Results for films with (111) faces: surface energy and density of states near the Fermi level

The table below collects the surface energy and density of states near the Fermi level of 9 films with (111) faces, all of which were calculated with PBEsol in Quantum ESPRESSO.

| crystal | crystal structure | film | surface energy (J/m²) | DOS within 0.2 eV of the Fermi level (states/eV per atom) |
|---|---|---|---|---|
| Li3As(111) | Cu3Au type | 6.8 Å | 0.516 | 0.39 |
| PtSn2(111) | fluorite | 14.9 Å | 0.663 | 0.46 |
| LaTl3(111) | Cu3Au type | 5.5 Å | 0.713 | 0.67 |
| Al3Cu(111) | Cu3Au type | 9.0 Å | 0.887 | 0.38 |
| Mg3Sc(111) | Cu3Au type | 5.2 Å | 0.908 | 1.33 |
| LiCd(111) | Fd-3m | 11.5 Å | 1.225 | 0.45 |
| Zr(111) | fcc | 10.3 Å | 1.690 | 1.58 |
| Ni(111) | fcc | 14.0 Å | 2.344 | 1.69 |
| Mo(111) | bcc | 7.2 Å | 3.449 | 0.95 |

Of all the crystals listed, Mo(111) shows the highest surface energy (3.449 J/m²), while the lowest surface energy belongs to Li3As(111) (0.516 J/m²). On the whole, crystals with a higher surface energy also tend to have a higher density of states near the Fermi level, although the tendency is not without exceptions. Al3Cu(111) runs against this tendency: its surface energy of 0.887 J/m² is higher than that of PtSn2(111) (0.663 J/m²), yet its density of states near the Fermi level, 0.38 states/eV per atom, is lower than the 0.46 states/eV per atom found for PtSn2(111).